### Crystals of space group Im-3m: density of states near the Fermi level, density and lattice parameter a

The table listed the density of states near the Fermi level, density and lattice parameter a of 8 crystals of space group Im-3m, calculated with optB86b-vdW in VASP 6.6.1. The column of mean atomic masses was obtained from the formulas, not from the calculations.

```
crystal   DOS within 0.2 eV of the Fermi level (states/eV per atom)  density (g/cm³)  mean atomic mass (u)  a (Å)
Sc4Al3Ru                                                       0.61            4.116                  45.2   6.63
Ta3W5                                                          0.49           18.355                 182.8   6.42
Ti3W5                                                          1.28           14.020                 132.9   6.31
V3W5                                                           0.54           15.015                 134.0   6.19
InNi4Ge3                                                       0.51            8.687                  70.9   6.01
TiNi4Ge3                                                       0.73            8.186                  62.6   5.88
GaNi4Ge3                                                       0.45            8.563                  65.3   5.87
AlNi4Ge3                                                       0.45            7.947                  60.0   5.85
```

Without exception, each step up in mean atomic mass across the table was also a step up in density. The highest density was calculated for Ta3W5, at 18.355 g/cm³, and the lowest density for Sc4Al3Ru, at 4.116 g/cm³.